Crystals of two elements: mean nearest-neighbour distance and formation energy

Below are the mean nearest-neighbour distance and formation energy of 20 crystals of two elements. All values come from PET-OMat-S calculations run in UPET.

```
crystal              mean nearest-neighbour distance (Å)  formation energy (eV/atom)
AgW3 (Fm-3m)                                       2.774                        0.66
Ge3C (P-6m2)                                       2.126                        0.56
SiSn (NiAs type)                                   2.860                        0.39
Hf3Cu (Cu3Au type)                                 3.022                        0.09
Cu2Rh (CdI2 type)                                  2.573                        0.04
NiCu (R-3m)                                        2.503                        0.01
Ag3Pt (Cmmm)                                       2.818                        0.00
WMo5 (P2/m)                                        2.739                        0.00
PtS (wurtzite)                                     2.327                        0.00
Ag3Se2 (P-42_1m)                                   2.662                       -0.05
RbC8 (P6/mmm)                                      1.637                       -0.15
YB12 (Fm-3m)                                       1.800                       -0.23
TaAl3 (I4/mmm)                                     2.733                       -0.32
Be2Ru (P6_3/mmc)                                   2.266                       -0.34
TiGe2 (Fddd)                                       2.640                       -0.43
HfNi2 (cubic Laves)                                2.581                       -0.48
Ca5Si3 (I4/mcm)                                    2.927                       -0.49
YSb (CsCl type)                                    3.294                       -0.82
HfN (wurtzite)                                     2.109                       -1.42
Lu2S3 (R-3c)                                       2.656                       -2.06
```

The formation energy is highest for AgW3 (0.66 eV/atom) and lowest for Lu2S3 (-2.06 eV/atom). Here the formation energy shows no consistent relation to the mean nearest-neighbour distance. Ge3C and HfN show that a similar mean nearest-neighbour distance need not mean a similar formation energy. The mean nearest-neighbour distances are 2.126 Å and 2.109 Å, the formation energies 0.56 eV/atom and -1.42 eV/atom.